**Table of density of states near the Fermi level and formation energy, crystals that contain nickel**

Listed here are 13 crystals that contain nickel together with their density of states near the Fermi level and formation energy, each calculated with PBEsol in VASP.

| crystal | structure | DOS within 0.2 eV of the Fermi level (states/eV per atom) | formation energy (eV/atom) |
|---|---|---|---|
| Ni2W3 | Immm | 0.70 | 0.139 |
| ZnNiAg | P-62m | 0.43 | 0.097 |
| NiAgSn | I4/mmm | 0.40 | −0.058 |
| In4Ni | I4_1/a | 0.43 | −0.069 |
| CdNi3P | Pm-3m | 0.45 | −0.096 |
| Ni2Mo | Immm | 0.71 | −0.107 |
| Ni3Mo | Pmmn | 0.78 | −0.123 |
| Ti6AlNi | Pm-3 | 1.35 | −0.214 |
| Al2Ni2Cu | P3m1 | 0.55 | −0.376 |
| NiPd3Si4 | R3 | 0.35 | −0.436 |
| LaNi2PbS6 | Fm-3m | 0.66 | −0.616 |
| BaZrNi2Sb2 | R3m | 0.34 | −0.695 |
| Al4CoNi2Rh | Pmmm | 0.51 | −0.748 |

No clear relation between the formation energy and the density of states near the Fermi level is apparent in this table. Averaged over the 3 crystals that contain aluminium, the density of states near the Fermi level is 0.80 states/eV per atom. For the others the average is 0.53 states/eV per atom. The density of states near the Fermi level ranges from 0.34 states/eV per atom for BaZrNi2Sb2 to 1.35 states/eV per atom for Ti6AlNi.